For 6 crystals that contain holmium we calculated the mean nearest-neighbour distance, formation energy and maximum atomic spin moment with PBEsol in the unnamed code, and the results are in the table below.

| crystal | structure | mean nearest-neighbour distance (Å) | formation energy (eV/atom) | max. spin moment of an atom (μB) |
|---|---|---|---|---|
| HoAgTe2 | I4_1/amd | 3.008 | −0.823 | 3.606 |
| HoRu2Ge2 | I4/mmm | 2.577 | −0.632 | 3.633 |
| HoAgSe2 | I4_1/amd | 2.801 | −1.150 | 3.658 |
| HoOs2Pb2 | I4/mmm | 2.801 | 0.631 | 3.514 |
| HoRu2Sn2 | I4/mmm | 2.738 | −0.240 | 3.558 |
| HoAgS2 | I4_1/amd | 2.677 | −1.314 | 3.682 |

- In terms of formation energy, HoAgS2 sits at the low end with −1.314 eV/atom and HoOs2Pb2 at the high end with 0.631 eV/atom.
- On the whole, the formation energy and the maximum atomic spin moment move in opposite directions: a higher formation energy tends to come with a smaller maximum atomic spin moment.
- The trend breaks for HoRu2Ge2 and HoAgTe2. HoRu2Ge2 has a formation energy of −0.632 eV/atom and HoAgTe2 one of −0.823 eV/atom, yet the maximum atomic spin moment is 3.633 μB for HoRu2Ge2 and 3.606 μB for HoAgTe2, so larger for HoRu2Ge2.